For 9 crystals of space group P321 that contain fluorine, we calculated the lattice parameter c and volume per atom with PBE+U, using VASP. The results are collected in the table that follows.

| crystal | c (Å) | volume per atom (Å³) |
|---|---|---|
| YCoAgF6 | 5.04 | 15.16 |
| NaMnFeF6 | 5.08 | 13.76 |
| NaInCoF6 | 4.81 | 13.63 |
| ZnFeAgF6 | 4.95 | 13.60 |
| MgFeAgF6 | 4.92 | 13.30 |
| NaMn2F6 | 4.80 | 13.25 |
| NaAlCoF6 | 4.75 | 11.83 |
| LiScNiF6 | 4.65 | 11.74 |
| LiAlFeF6 | 4.74 | 11.06 |

The lattice parameter c ranges from 4.65 Å for LiScNiF6 up to 5.08 Å for NaMnFeF6. The lattice parameter c and the volume per atom are broadly linked, in that crystals with a larger lattice parameter c mostly show a larger volume per atom. Compare NaMnFeF6 and YCoAgF6: the lattice parameter c is larger for NaMnFeF6 (5.08 Å, against 5.04 Å), while the volume per atom is smaller (13.76 Å³, against 15.16 Å³). Whether every crystal listed here can actually be made is a question these calculations do not answer, and some of them have so far existed only in theory.